Crystals of space group P3m1: Debye temperature, effective hole mass and minimum direct gap

The data cover 10 crystals of space group P3m1. Their Debye temperature, effective hole mass and minimum direct gap were computed in CP2K at the LDA level.

| crystal | elastic Debye temperature (K) | hole mass (mₑ) | minimum direct gap (eV) |
|---|---|---|---|
| ScAlP2 | 304 | 2.2 | 1.674 |
| LaYS3 | 247 | 0.4 | 1.877 |
| Al4AsP3 | 491 | 0.4 | 2.001 |
| CdZnS2 | 277 | 0.4 | 1.198 |
| Al3AsP2 | 485 | 0.3 | 2.412 |
| Al2GaP3 | 505 | 0.3 | 2.031 |
| Zn4TeSe3 | 265 | 0.2 | 0.451 |
| Al2InAsP2 | 384 | 0.2 | 1.088 |
| Zn2HgSeS2 | 244 | 0.2 | 0.479 |
| ZnHgS2 | 232 | 0.1 | 0.325 |

The Debye temperature mostly rises with the minimum direct gap. Crystals with a larger minimum direct gap usually show a higher Debye temperature. Against the trend, the Debye temperature of LaYS3 is lower than that of Al2InAsP2, at 247 K against 384 K. This holds although the minimum direct gap of LaYS3 is larger, at 1.877 eV against 1.088 eV. The 5 crystals that contain phosphorus have a mean Debye temperature of 434 K. The other crystals have a mean of 253 K.